For each of 10 crystals of three elements, the table gives the band gap and mean nearest-neighbour distance as calculated with PBEsol+D3(BJ) in GPAW.

| crystal | structure | band gap (eV) | mean nearest-neighbour distance (Å) |
|---|---|---|---|
| GaInSe2 | P4/mmm | 0.0 | 2.7746 |
| Li2AuSn | F-43m | 0.0 | 2.7452 |
| InCu2Au | F-43m | 0.0 | 2.6770 |
| NaAlSi | half-Heusler | 0.3 | 2.6701 |
| Li2GaAu | F-43m | 0.0 | 2.6262 |
| Li2AuGe | F-43m | 0.0 | 2.6258 |
| NaLiS2 | P6_3/mmc | 0.8 | 2.3995 |
| CaCdO2 | P4/mmm | 0.4 | 2.3389 |
| KMgF3 | cubic perovskite | 7.3 | 2.1415 |
| InAlN2 | I-42d | 1.4 | 1.9554 |

The mean nearest-neighbour distance and the band gap tend to move in opposite directions in this set. Against this trend, NaAlSi has a band gap of 0.3 eV, which is larger than the 0.0 eV of Li2AuGe, although its mean nearest-neighbour distance of 2.6701 Å is larger than the 2.6258 Å of Li2AuGe. As a rule, PBEsol+D3(BJ) gives band gaps smaller than those found by measurement.